The table below lists work function and net spin moment per atom for 9 films that contain cobalt, all calculated with PBEsol in GPAW 26.7.0 with local orbitals.

```
crystal	crystal structure	film	work function (eV)	net moment per atom (μB)
FeCo(100)	Cmmm	4.2 Å	3.3	2.302
CoO(001)	rock salt	10.4 Å	3.7	1.451
Co5Ir(010)	Cmmm	5.3 Å	4.3	1.661
FeCoB2(010)	Pmc2_1	3.9 Å	4.7	0.754
MnCo2Si(110)	Heusler	3.9 Å	4.7	1.104
CoSi2(110)	P4/mmm	3.8 Å	4.7	0.000
CoRh(010)	Amm2	7.4 Å	5.0	1.150
CoRu(111)	–	8 Å, Ru at the surface	5.4	0.506
CoPt(111)	–	8 Å, Pt at the surface	5.6	0.958
```

FeCo(100) has the largest net spin moment per atom here (2.302 μB), and CoSi2(110) the smallest (0.000 μB). In general, a larger net spin moment per atom goes with a smaller work function in this table. Against the tendency, CoPt(111) and CoSi2(110) stand the other way round in work function: CoPt(111) has the larger net spin moment per atom (0.958 μB vs. 0.000 μB), but a work function of 5.6 eV, which is larger than 4.7 eV.